### Band gap, formation energy and mean nearest-neighbour distance of crystals that contain lanthanum from calculation

The table lists the band gap, formation energy and mean nearest-neighbour distance of 15 crystals that contain lanthanum, calculated with MS2 in VASP.

```
crystal,band gap (eV),formation energy (eV/atom),mean nearest-neighbour distance (Å)
CsLaS2 (R-3m),2.8,-2.03,3.073
LaScO3 (R-3c),4.6,-3.72,2.147
LaGa6 (Pm-3m),0.0,0.25,2.536
LaNbO4 (P-4m2),1.6,-2.91,2.167
LaLuO3 (R-3c),4.2,-3.61,2.217
KLaZr2O6 (I-42m),4.0,-3.38,2.201
LaBr3 (P6_3/m),3.7,-2.22,3.094
LaYO3 (R-3c),4.7,-3.63,2.253
LaAl6 (Pm-3m),0.0,0.48,2.678
Ca2La (cubic Laves),0.0,0.30,3.793
LaMg2 (cubic Laves),0.0,-0.13,3.263
KLaZrTiO6 (I-4),3.0,-3.29,2.109
La2Br3Cl3 (P-6),4.0,-2.39,3.011
LaB6 (Pm-3m),0.0,-0.57,1.850
KLaTi2O6 (I-42m),2.3,-3.22,2.090
```

As a tendency, the formation energy is lower for the crystals with a larger band gap. LaBr3 does not follow this tendency: its band gap is larger than that of KLaTi2O6 (3.7 eV compared with 2.3 eV), yet its formation energy is higher (−2.22 eV/atom compared with −3.22 eV/atom). The mean formation energy is −3.39 eV/atom for the 7 crystals that contain oxygen and −0.79 eV/atom for all others.